**Table of elastic constant C13, Young's modulus and bulk modulus for crystals that contain barium**

For 16 crystals that contain barium, the elastic constant C13, Young's modulus and bulk modulus were calculated at the rigid-ion Morse level using LAMMPS 22 Jul 2025. The results are collected in the following table.

| crystal | C13 (GPa) | Young's modulus (GPa) | bulk modulus (GPa) |
|---|---|---|---|
| BaSrGe2O6 (P4/mmm) | 157.95 | 258.01 | 193.83 |
| Ba2ZrGeO6 (P4/mmm) | 115.57 | 268.52 | 181.99 |
| BaSrZr2O6 (P4/mmm) | 77.21 | 256.96 | 180.87 |
| Ba3ZrTi2O9 (P-3m1) | 91.90 | 227.17 | 166.33 |
| Ba2SrTi3O9 (P-3m1) | 78.62 | 227.31 | 164.42 |
| Ba3Ti2SnO9 (P-3m1) | 80.86 | 223.70 | 159.70 |
| Ba3Ti2SnO9 (P4/mmm) | 119.23 | 228.80 | 159.32 |
| Ba3TiSn2O9 (P4/mmm) | 107.96 | 230.69 | 156.39 |
| BaTiFe2O6 (R3) | 85.12 | 173.96 | 153.08 |
| BaZrFe2O6 (R3) | 78.69 | 179.26 | 147.04 |
| Ba3Zr2O7 (I4/mmm) | 55.36 | 171.06 | 131.01 |
| Ba2TiO4 (I4/mmm) | 71.98 | 117.41 | 101.86 |
| BaSr2O3 (P-3m1) | 52.96 | 93.37 | 68.90 |
| Ba4CaO5 (I4/m) | 20.70 | 83.73 | 62.90 |
| Ba2SrO3 (P-3m1) | 49.21 | 82.96 | 62.62 |
| Ba4SrO5 (I4/m) | 18.82 | 79.22 | 59.87 |

A higher bulk modulus mostly goes with a higher Young's modulus in this table. The trend does not hold for every pair. Ba3ZrTi2O9 has the higher bulk modulus (166.33 GPa against 156.39 GPa), yet its Young's modulus is lower than that of Ba3TiSn2O9 (227.17 GPa against 230.69 GPa). Of all entries, BaSrGe2O6 has the highest bulk modulus (193.83 GPa) and Ba4SrO5 the lowest (59.87 GPa).